Calculated with r2SCAN in Quantum ESPRESSO, the minimum direct gaps of 8 crystals of space group R-3m are collected in the table below. All calculations start from structures previously relaxed with PBEsol. Mean atomic masses in the table follow directly from the formulas and are not results of the calculations.

```
crystal   mean atomic mass (u)  minimum direct gap (eV)
B                           11                    1.895
K2MgC2O6                    20                    4.837
Al4C3                       21                    2.360
K2CaC2O6                    22                    5.090
LiCoO2                      24                    1.579
K2SrC2O6                    26                    4.486
YSc4N5                      34                    1.153
RbLaS2                      72                    3.130
```

In this table, the mean atomic mass and the minimum direct gap show no clear relation. For K2MgC2O6 4.837 eV, K2CaC2O6 5.090 eV, K2SrC2O6 4.486 eV, which differ only in one element taken further down its group, the minimum direct gap shows no steady trend. Of all entries, K2CaC2O6 shows the largest minimum direct gap and YSc4N5 the smallest, with 5.090 eV and 1.153 eV respectively.

Whether every one of these crystals can actually be made is not something these calculations can show. Some of them exist only on paper.